We use UPET 0.3.1 with PET-OMat-S+D3(BJ) to calculate the mean nearest-neighbour distance, Young's modulus and minimum optical phonon frequency of 16 crystals of three elements. The table shows the results.

```json
[
  {"crystal": "HgPbTe2 (R3m)", "mean nearest-neighbour distance (Å)": 2.8965, "Young's modulus (GPa)": 19.37, "min. optical phonon at Γ (cm⁻¹)": 20.82},
  {"crystal": "K3Na2Cl5 (Immm)", "mean nearest-neighbour distance (Å)": 2.9036, "Young's modulus (GPa)": 28.96, "min. optical phonon at Γ (cm⁻¹)": 48.40},
  {"crystal": "Cd5TeSe4 (I-4m2)", "mean nearest-neighbour distance (Å)": 2.6734, "Young's modulus (GPa)": 37.60, "min. optical phonon at Γ (cm⁻¹)": 26.94},
  {"crystal": "Sn4Se7S (Cm)", "mean nearest-neighbour distance (Å)": 2.6924, "Young's modulus (GPa)": 46.03, "min. optical phonon at Γ (cm⁻¹)": 34.70},
  {"crystal": "InBiSe3 (C2/m)", "mean nearest-neighbour distance (Å)": 2.7745, "Young's modulus (GPa)": 46.32, "min. optical phonon at Γ (cm⁻¹)": 41.14},
  {"crystal": "Sc4Te3S3 (Cm)", "mean nearest-neighbour distance (Å)": 2.6679, "Young's modulus (GPa)": 57.03, "min. optical phonon at Γ (cm⁻¹)": 47.83},
  {"crystal": "ZrSnS4 (P2/m)", "mean nearest-neighbour distance (Å)": 2.5575, "Young's modulus (GPa)": 57.35, "min. optical phonon at Γ (cm⁻¹)": 50.24},
  {"crystal": "CuInS2 (P-4m2)", "mean nearest-neighbour distance (Å)": 2.3422, "Young's modulus (GPa)": 65.13, "min. optical phonon at Γ (cm⁻¹)": 58.85},
  {"crystal": "In4SbP3 (P-43m)", "mean nearest-neighbour distance (Å)": 2.6038, "Young's modulus (GPa)": 69.29, "min. optical phonon at Γ (cm⁻¹)": 52.29},
  {"crystal": "Si2AsP (Cm)", "mean nearest-neighbour distance (Å)": 2.2996, "Young's modulus (GPa)": 72.33, "min. optical phonon at Γ (cm⁻¹)": 79.50},
  {"crystal": "W2TeSe3 (Pmc2_1)", "mean nearest-neighbour distance (Å)": 2.5668, "Young's modulus (GPa)": 81.71, "min. optical phonon at Γ (cm⁻¹)": 20.70},
  {"crystal": "YGaN2 (P-4m2)", "mean nearest-neighbour distance (Å)": 2.0734, "Young's modulus (GPa)": 92.58, "min. optical phonon at Γ (cm⁻¹)": 162.66},
  {"crystal": "Ga3In2P5 (R3m)", "mean nearest-neighbour distance (Å)": 2.3917, "Young's modulus (GPa)": 97.99, "min. optical phonon at Γ (cm⁻¹)": 39.92},
  {"crystal": "Ga5As4P (Cm)", "mean nearest-neighbour distance (Å)": 2.4207, "Young's modulus (GPa)": 100.23, "min. optical phonon at Γ (cm⁻¹)": 60.40},
  {"crystal": "TaReS4 (Pm)", "mean nearest-neighbour distance (Å)": 2.4054, "Young's modulus (GPa)": 106.71, "min. optical phonon at Γ (cm⁻¹)": 127.25},
  {"crystal": "AlGa4N5 (Cm)", "mean nearest-neighbour distance (Å)": 1.9273, "Young's modulus (GPa)": 277.46, "min. optical phonon at Γ (cm⁻¹)": 156.57}
]
```

- The minimum optical phonon frequency ranges from 20.70 cm⁻¹ for W2TeSe3 up to 162.66 cm⁻¹ for YGaN2.
- Most crystals follow one pattern here: the higher the minimum optical phonon frequency, the smaller the mean nearest-neighbour distance.
- K3Na2Cl5 does not follow this trend. Its minimum optical phonon frequency is higher than that of W2TeSe3 (48.40 cm⁻¹ against 20.70 cm⁻¹), but its mean nearest-neighbour distance is larger (2.9036 Å against 2.5668 Å).
- The mean minimum optical phonon frequency is 104.89 cm⁻¹ for the 4 crystals that contain gallium, compared with 50.72 cm⁻¹ for the rest of the table.